Computed band gap and mean nearest-neighbour distance of crystals that contain sodium

This entry collects the band gap and mean nearest-neighbour distance of 13 crystals that contain sodium. All values come from PBE calculations run in CP2K 2026.2.

\begin{tabular}{lrrr}
\hline
crystal & structure & band gap (eV) & mean nearest-neighbour distance (Å) \\
\hline
NaAgO & half-Heusler & 0.00 & 2.4805 \\
NaPd2O3 & R-3m & 0.00 & 2.1242 \\
Na4MgAu & I422 & 0.00 & 3.1155 \\
NaWO3 & cubic perovskite & 0.00 & 2.1081 \\
BaNaZrBiO6 & F-43m & 0.90 & 2.2781 \\
NaLaSn2O6 & Amm2 & 0.94 & 2.1714 \\
Na2MoSnO6 & R-3 & 1.96 & 2.0386 \\
Na5ICl4 & P4/mmm & 2.84 & 2.9521 \\
NaLiTaNbO6 & C2 & 3.83 & 2.0027 \\
NaScO2 & R-3m & 4.07 & 2.2258 \\
NaTaO3 & R-3 & 4.81 & 2.0139 \\
NaAlO2 & R-3m & 4.87 & 2.0526 \\
K2NaCl3 & P-3m1 & 4.93 & 3.0461 \\
\hline
\end{tabular}

The mean nearest-neighbour distance ranges from 2.0027 Å for NaLiTaNbO6 to 3.1155 Å for Na4MgAu. Whatever the band gap, the mean nearest-neighbour distance varies without any evident dependence on it in this set. Although NaAlO2 and K2NaCl3 are almost equal in band gap (4.87 eV and 4.93 eV), they differ markedly in mean nearest-neighbour distance (2.0526 Å and 3.0461 Å).